Listed below are 15 crystals that contain niobium with their volume per atom and density, all calculated with PBEsol using Quantum ESPRESSO.

```
crystal	volume per atom (Å³)	density (g/cm³)
TaNbS5 (I4mm)	33.6	3.069
LiNb (CsCl type)	14.8	5.610
NbAg3Te3S (R3m)	29.6	5.837
NbAsP (Cm)	16.7	6.598
Zr4Nb2C3N3 (Pm)	11.7	7.438
Zr2TiNb3 (P-6m2)	18.8	7.512
NbAs2 (C2/m)	17.8	7.564
NbCrN2 (P-6m2)	9.4	7.660
Zr2HfNb2N5 (Cm)	11.2	9.141
Nb7Co6 (R-3m)	13.8	9.281
Ta2Nb2WP5 (R-3m)	15.7	9.400
TaNbAsP (Pmm2)	16.3	9.672
ZrTaNb2N4 (R-3m)	10.8	9.893
Hf3Nb3CN5 (P4mm)	11.1	11.210
TaNbN2 (C2/m)	10.4	12.016
```

As a tendency, the density and the volume per atom move in opposite directions. The tendency does not hold for Zr2TiNb3 and LiNb. Although Zr2TiNb3 has a higher density, 7.512 g/cm³ against 5.610 g/cm³, its volume per atom of 18.8 Å³ is larger than the 14.8 Å³ of LiNb.

The higher density of Zr2TiNb3 does not come from a smaller volume per atom, since its volume per atom is the larger one. It comes from heavier atoms. The mean atomic mass is 85 u for Zr2TiNb3 and 50 u for LiNb. Since density is mass over volume per atom, this settles the comparison. Averaged over the 6 crystals that contain nitrogen, the volume per atom is 10.8 Å³. The remaining crystals average 19.7 Å³. The largest volume per atom in the table belongs to TaNbS5, at 33.6 Å³, and the smallest to NbCrN2, at 9.4 Å³. Calculations of this kind do not show whether all of these crystals can be made. Some of them exist only on paper.